# Mean nearest-neighbour distance and density for a set of crystals of three elements

The following table collects the calculated mean nearest-neighbour distance and density of 12 crystals of three elements. The calculations were carried out in UPET at the PET-OMAD-S level. Mean atomic masses are included for reference. They are fixed by the formula and are not calculated quantities.

| crystal | structure | mean atomic mass (u) | mean nearest-neighbour distance (Å) | density (g/cm³) |
|---|---|---|---|---|
| Nb3V3As2 | R32 | 72.7 | 2.51 | 8.2 |
| Ga3SbAs2 | P3m1 | 80.1 | 2.48 | 5.4 |
| TaVO5 | P-1 | 44.6 | 1.80 | 6.7 |
| Ga5As3P2 | Imm2 | 63.5 | 2.38 | 4.9 |
| Hf3P2S3 | P-62m | 86.7 | 2.54 | 7.7 |
| BPC2 | Pmm2 | 16.5 | 1.70 | 3.3 |
| RbGeCl3 | P2_1/m | 52.9 | 2.53 | 2.9 |
| PtWSi | Pnma | 135.7 | 2.39 | 15.7 |
| SiGeO4 | P-42_1m | 27.5 | 1.79 | 5.3 |
| NiIrSi4 | R-3m | 60.5 | 2.36 | 7.1 |
| Zn3Pt3Sn2 | R3m | 127.3 | 2.59 | 11.3 |
| Si4SnC5 | Cm | 29.1 | 1.91 | 4.3 |

A larger mean nearest-neighbour distance goes, as a rule, with a higher mean atomic mass. The tendency does not hold for RbGeCl3 and PtWSi. With a mean nearest-neighbour distance of 2.53 Å, RbGeCl3 exceeds PtWSi (2.39 Å), but the mean atomic mass of RbGeCl3, 52.9 u, is lower than that of PtWSi, 135.7 u.

A similar mean nearest-neighbour distance does not imply a similar mean atomic mass. For PtWSi and NiIrSi4 the mean nearest-neighbour distance is 2.39 Å and 2.36 Å, while the mean atomic mass is 135.7 u and 60.5 u. The mean nearest-neighbour distance ranges from 1.70 Å for BPC2 to 2.59 Å for Zn3Pt3Sn2.